For 12 crystals of three elements we have calculated the elastic constant C12, longitudinal speed of sound and maximum zone-centre phonon frequency without LO shift with PET-OMAD-S, and the runs were done in UPET. The results are tabulated below.

```
crystal          structure  C12 (GPa)  longitudinal speed of sound (km/s)  max. phonon at Γ, no LO shift (cm⁻¹)
KMgH3     cubic perovskite       17.2                               6.667                                1217.9
Ga3As2P              I-4m2       26.0                               4.917                                 341.0
GeSn2S3              P-3m1       32.4                               4.454                                 223.6
WPbSe4              I4_1/a       32.7                               2.663                                 299.0
Hg5Te4Se               R3m       34.4                               2.693                                 160.1
YAuPb         half-Heusler       57.2                               3.341                                 149.1
AuPdSn              I4/mmm       99.5                               3.539                                 165.9
NbRhPb        half-Heusler      112.1                               4.264                                 202.9
Mo2BAs               P-6m2      121.6                               6.855                                 601.9
Ti3Si5C8               P-4      144.3                               9.237                                 802.2
TaMoSi               P-62m      144.6                               5.776                                 456.2
NiIrRu2              P-6m2      197.3                               5.846                                 259.4
```

For longitudinal speed of sound, the extremes are Ti3Si5C8 at 9.237 km/s and WPbSe4 at 2.663 km/s, the former being the highest and the latter the lowest in the set. Maximum zone-centre phonon frequency without LO shift and longitudinal speed of sound broadly go together here: a higher maximum zone-centre phonon frequency without LO shift usually comes with a higher longitudinal speed of sound.

Compare WPbSe4 and AuPdSn. Although WPbSe4 has the higher maximum zone-centre phonon frequency without LO shift (299.0 cm⁻¹, with 165.9 cm⁻¹ for AuPdSn), its longitudinal speed of sound is lower, at 2.663 km/s against 3.539 km/s. Of the crystals listed, 3 contain lead. Their mean longitudinal speed of sound is 3.423 km/s, whilst the others come to 5.554 km/s.